Calculated values of formation energy and volume per atom are tabulated for 9 crystals that contain bismuth. The method is PBE+D3(BJ) and the unnamed program.

```json
[
  {"crystal": "BiSbCl", "structure": "Cm", "formation energy (eV/atom)": -0.3792, "volume per atom (Å³)": 30.6},
  {"crystal": "Ga2CdBi2", "structure": "Cmmm", "formation energy (eV/atom)": 0.1549, "volume per atom (Å³)": 26.2},
  {"crystal": "Bi3Te2Se", "structure": "P-3m1", "formation energy (eV/atom)": -0.2272, "volume per atom (Å³)": 32.1},
  {"crystal": "VBiP2Br2", "structure": "Pm", "formation energy (eV/atom)": -0.2587, "volume per atom (Å³)": 23.7},
  {"crystal": "InBi3Te3Se3", "structure": "R3m", "formation energy (eV/atom)": -0.3131, "volume per atom (Å³)": 30.0},
  {"crystal": "SrBiS2F", "structure": "P4/nmm", "formation energy (eV/atom)": -1.9220, "volume per atom (Å³)": 22.6},
  {"crystal": "VBiSe4", "structure": "P-6m2", "formation energy (eV/atom)": -0.2332, "volume per atom (Å³)": 23.0},
  {"crystal": "BiAsS2", "structure": "P3m1", "formation energy (eV/atom)": -0.2349, "volume per atom (Å³)": 23.3},
  {"crystal": "Bi2SI2O", "structure": "P-4m2", "formation energy (eV/atom)": -0.7370, "volume per atom (Å³)": 26.7}
]
```

The formation energy does not follow the volume per atom in any evident way in these data.